### Films that contain aluminium: ionisation energy, mean nearest-neighbour distance and electron affinity

Calculations with PBEsol in Quantum ESPRESSO gave the ionisation energy, mean nearest-neighbour distance and electron affinity listed here for 10 films that contain aluminium.

```
crystal          crystal structure    film  ionisation energy (eV)  mean nearest-neighbour distance (Å)  electron affinity (eV)
Sc2AlN3(100)                Cmc2_1  10.6 Å                     2.8                               1.9653                     1.8
ScAlN2(110)                 P4/mmm   4.3 Å                     3.5                               2.0408                     2.5
NaAlGe(100)                 P4/nmm   4.2 Å                     3.1                               2.6306                     3.0
Al2PN(11-20)                  P3m1   3.5 Å                     5.8                               1.9109                     3.2
Al4C3(11-20)                  R-3m   6.7 Å                     4.8                               1.9519                     3.4
ScAlInN3(11-20)               P3m1   6.2 Å                     4.5                               2.0105                     4.1
Al2In3P5(100)                I-4m2   8.1 Å                     5.3                               2.4308                     4.2
InAlN2(100)                 Pna2_1   8.6 Å                     5.4                               1.8937                     4.3
AlBN2(010)                  Pmn2_1  15.1 Å                     4.7                               1.6374                     4.6
AlGaO3(11-20)                  R3c   4.9 Å                     6.8                               1.8352                     4.8
```

The electron affinity is largest for AlGaO3(11-20) (4.8 eV) and smallest for Sc2AlN3(100) (1.8 eV). Across the table, the electron affinity tends to be larger in crystals whose ionisation energy is higher. Al2PN(11-20) and AlBN2(010) go against this tendency. The ionisation energy of Al2PN(11-20) is higher (5.8 eV against 4.7 eV), yet its electron affinity is smaller: 3.2 eV against 4.6 eV. Of the crystals, 3 contain scandium. Their mean electron affinity is 2.8 eV, compared with 3.9 eV for the remainder.